### Calculated values of lattice parameter a, density, c-axis phonon-limited hole mobility at 300 K and c-axis phonon-limited electron mobility at 300 K for crystals of space group R-3m

We calculate the lattice parameter a, density, c-axis phonon-limited hole mobility at 300 K and c-axis phonon-limited electron mobility at 300 K of 6 crystals of space group R-3m with r2SCAN+D3(BJ) in VASP 6.6.1, and the table below gives the results. Mobilities combine HSE06 bands (VASP) with GGA electron–phonon couplings (Quantum ESPRESSO).

| crystal | a (Å) | density (g/cm³) | c-axis phonon-limited hole mobility at 300 K (cm²/(V s)) | c-axis phonon-limited electron mobility at 300 K (cm²/(V s)) |
|---|---|---|---|---|
| BeTe | 3.9474 | 4.844 | 58.9 | 48.65 |
| MgTe | 4.6176 | 3.845 | 135.7 | 69.30 |
| GaS | 3.5858 | 3.929 | 157.4 | 95.21 |
| ZnTe | 4.2753 | 5.763 | 217.8 | 4.08 |
| AlTe | 4.0913 | 4.097 | 413.9 | 133.51 |
| BTe | 3.5669 | 5.562 | 566.0 | 195.36 |

- The c-axis phonon-limited electron mobility at 300 K is highest for BTe, at 195.36 cm²/(V s), and lowest for ZnTe, at 4.08 cm²/(V s).
- We see c-axis phonon-limited electron mobility at 300 K and c-axis phonon-limited hole mobility at 300 K move together in most rows: a crystal with a higher c-axis phonon-limited electron mobility at 300 K usually has a higher c-axis phonon-limited hole mobility at 300 K.
- The tendency does not hold for MgTe and ZnTe. Although MgTe has the higher c-axis phonon-limited electron mobility at 300 K of the two, 69.30 cm²/(V s) against 4.08 cm²/(V s), its c-axis phonon-limited hole mobility at 300 K of 135.7 cm²/(V s) is lower than the 217.8 cm²/(V s) of ZnTe.